Listed below are 7 crystals of four elements together with their mean nearest-neighbour distance and effective electron mass, as calculated with PBE using the unnamed code.

| crystal | mean nearest-neighbour distance (Å) | electron mass (mₑ) |
|---|---|---|
| SiGe4SnN8 (P1) | 1.830 | 0.20 |
| Cd2AgCCl (Imma) | 2.460 | 0.24 |
| Y2ScAlN4 (R-3m) | 2.279 | 0.26 |
| Mg2ZnSi3N6 (P31m) | 1.791 | 0.27 |
| ZrTiSn2O6 (Pmm2) | 2.004 | 0.34 |
| BaCaZr2O6 (P4/mmm) | 2.249 | 0.52 |
| CsAlBrF2 (Imm2) | 2.226 | 1.52 |

Knowing the effective electron mass of a crystal in this table gives no clear indication of its mean nearest-neighbour distance. The mean nearest-neighbour distance ranges from 1.791 Å for Mg2ZnSi3N6 to 2.460 Å for Cd2AgCCl.